### Computed lattice parameter a and lattice parameter b for a set of crystals of space group Pna2_1 that contain nitrogen

For 9 crystals of space group Pna2_1 that contain nitrogen, the lattice parameter a and lattice parameter b were calculated with PET-OMat-S using UPET, and the results are collected in the following table.

| crystal | a (Å) | b (Å) |
|---|---|---|
| ZnSnN2 | 5.909 | 6.81 |
| ScAlN2 | 5.795 | 6.80 |
| InAlN2 | 5.761 | 6.70 |
| CdGeN2 | 5.684 | 6.96 |
| ZnGeN2 | 5.509 | 6.49 |
| MnSiN2 | 5.333 | 6.53 |
| MgSiN2 | 5.314 | 6.50 |
| ZnSiN2 | 5.281 | 6.32 |
| BeSiN2 | 5.005 | 5.78 |

Sorting the crystals by lattice parameter b reveals a general tendency for the lattice parameter a to be larger where the lattice parameter b is larger. A counterexample is provided by CdGeN2, whose lattice parameter b of 6.96 Å is larger than the 6.80 Å of ScAlN2, while its lattice parameter a of 5.684 Å is smaller than that of ScAlN2, which is 5.795 Å. A steady rise of the lattice parameter a is seen in ZnSiN2 5.281 Å, ZnGeN2 5.509 Å, ZnSnN2 5.909 Å, a series whose members differ only in one element taken from successive rows of the same group.